Table of volume per atom and density, crystals of space group I4mm that contain aluminium

For 11 crystals of space group I4mm that contain aluminium, the volume per atom and density were calculated with r2SCAN using the unnamed plane-wave code. The results are collected in the following table. The mean atomic mass listed in the table is not a calculated result. It follows directly from the chemical formula.

| crystal | volume per atom (Å³) | mean atomic mass (u) | density (g/cm³) |
|---|---|---|---|
| BaMg3Nb2Al2O12 | 12.9 | 32 | 4.13 |
| BaCa3Nb2Al2O12 | 11.9 | 34 | 4.82 |
| BaSr3Nb2Al2O12 | 12.2 | 42 | 5.64 |
| Ti6TaNb5Al12 | 16.4 | 52 | 5.31 |
| Al6CuIrMo | 17.0 | 57 | 5.57 |
| Al2CuMo2 | 14.4 | 62 | 7.14 |
| NbAlPb2O6 | 12.1 | 63 | 8.66 |
| BaAl2Pb3Bi2O12 | 13.3 | 71 | 8.91 |
| Ti2Al2RhIrRu2 | 13.9 | 81 | 9.63 |
| LaAl3Hg | 21.8 | 84 | 6.40 |
| MnAlRe | 12.8 | 89 | 11.63 |

- In most cases, a crystal with a higher density also has a higher mean atomic mass.
- NbAlPb2O6 and LaAl3Hg run against this tendency. NbAlPb2O6 has the higher density of the two (8.66 g/cm³ against 6.40 g/cm³), yet its mean atomic mass is lower (63 u against 84 u).
- That LaAl3Hg is less dense than NbAlPb2O6 while having heavier atoms is due to the space they take up: 21.8 Å³ per atom, compared with 12.1 Å³ in NbAlPb2O6.
- For BaMg3Nb2Al2O12 4.13 g/cm³, BaCa3Nb2Al2O12 4.82 g/cm³, BaSr3Nb2Al2O12 5.64 g/cm³, which differ only by one element taken down its group, the density rises from each member to the next.
- The mean density is 5.71 g/cm³ among the 5 crystals that contain niobium and 8.21 g/cm³ among those that do not.
- MnAlRe shows the highest density, 11.63 g/cm³, whereas BaMg3Nb2Al2O12 shows the lowest, 4.13 g/cm³.

It should be recorded that these results do not show which of the crystals can actually be prepared. Some are known only from calculation.